Minimum optical phonon frequency, estimated Vickers hardness and elastic constant C12 for a set of crystals that contain carbon

Calculated with LDA in CP2K 2026.2, the minimum optical phonon frequency, estimated Vickers hardness and elastic constant C12 of 12 crystals that contain carbon are collected in the table below.

\begin{tabular}{lrrr}
\hline
crystal & min. optical phonon at Γ (cm⁻¹) & estimated Vickers hardness (GPa) & C12 (GPa) \\
\hline
Ge5Sn2C (R3m) & 45 & 7.53 & 43.47 \\
GeSn2C (P-4m2) & 82 & 7.55 & 44.59 \\
Ge3C (P-4m2) & 67 & 12.07 & 47.38 \\
GeSn2C (P3m1) & 53 & 6.36 & 55.26 \\
Ge7C (P-43m) & 89 & 9.20 & 58.17 \\
Si3C (P3m1) & 141 & 9.53 & 59.71 \\
Si6SnC (R3m) & 104 & 9.55 & 63.29 \\
Sn5C3 (P-43m) & 86 & 7.94 & 71.66 \\
Ge5C3 (P-43m) & 150 & 17.24 & 88.64 \\
GeC (wurtzite) & 162 & 25.82 & 93.98 \\
Si3SnC4 (P-43m) & 233 & 24.86 & 129.33 \\
SnC7 (P-43m) & 336 & 37.68 & 158.44 \\
\hline
\end{tabular}

Of all entries, SnC7 has the highest elastic constant C12 at 158.44 GPa, while Ge5Sn2C has the lowest at 43.47 GPa. Where minimum optical phonon frequency is higher, elastic constant C12 is usually higher too. One exception: GeSn2C (P-4m2) has the higher minimum optical phonon frequency (82 cm⁻¹ against 53 cm⁻¹ for GeSn2C (P3m1)), yet its elastic constant C12 (44.59 GPa) is lower than that of GeSn2C (P3m1) (55.26 GPa). The same break in the pattern appears for Si3C and Sn5C3. Si3C's minimum optical phonon frequency is higher, at 141 cm⁻¹ against 86 cm⁻¹, whereas Si3C's elastic constant C12 is lower, at 59.71 GPa against 71.66 GPa. Mean elastic constant C12: 61.64 GPa for the 7 crystals that contain germanium, 96.49 GPa for all others.